### Comparing formation energy, density and minimum optical phonon frequency across crystals of space group R-3m

The table below lists the formation energy, density and minimum optical phonon frequency of 11 crystals of space group R-3m, and every value in it was calculated with SevenNet-0 in SevenNet.

\begin{tabular}{lrrr}
\hline
crystal & formation energy (eV/atom) & density (g/cm³) & min. optical phonon at Γ (cm⁻¹) \\
\hline
In4C3 & 0.91 & 7.052 & 57 \\
Au2BrO3 & 0.04 & 8.645 & -30 \\
CuPt & -0.17 & 15.293 & 105 \\
Co4NiSi10 & -0.46 & 4.918 & 35 \\
Hf3WC4 & -0.76 & 13.322 & 60 \\
LiSbF4 & -2.37 & 4.282 & -173 \\
CaReF6 & -2.60 & 5.303 & -71 \\
SrReF6 & -2.68 & 5.683 & -50 \\
BaReF6 & -2.73 & 5.862 & -48 \\
Ca3Ta2O8 & -2.97 & 5.171 & -79 \\
LiAlF4 & -3.06 & 3.212 & -163 \\
\hline
\end{tabular}

As a rule of thumb for this table, a higher density mostly comes with a higher minimum optical phonon frequency, even if not every pair of crystals follows it. The comparison of SrReF6 with Co4NiSi10 goes against the trend. Although SrReF6 has the higher density of the two, 5.683 g/cm³ rather than 4.918 g/cm³, its minimum optical phonon frequency is lower: -50 cm⁻¹ against 35 cm⁻¹. In CaReF6 -71 cm⁻¹, SrReF6 -50 cm⁻¹, BaReF6 -48 cm⁻¹, one element is exchanged for the next heavier member of its group, and each exchange raises the minimum optical phonon frequency. The mean minimum optical phonon frequency is -101 cm⁻¹ for the 5 crystals that contain fluorine and 25 cm⁻¹ for the crystals that remain. Reading down the column, we find that the minimum optical phonon frequency is highest for CuPt, at 105 cm⁻¹, and lowest for LiSbF4, at -173 cm⁻¹. In this table a negative phonon frequency should be read as an imaginary one. When a structure has an imaginary frequency, it is not stable in this form.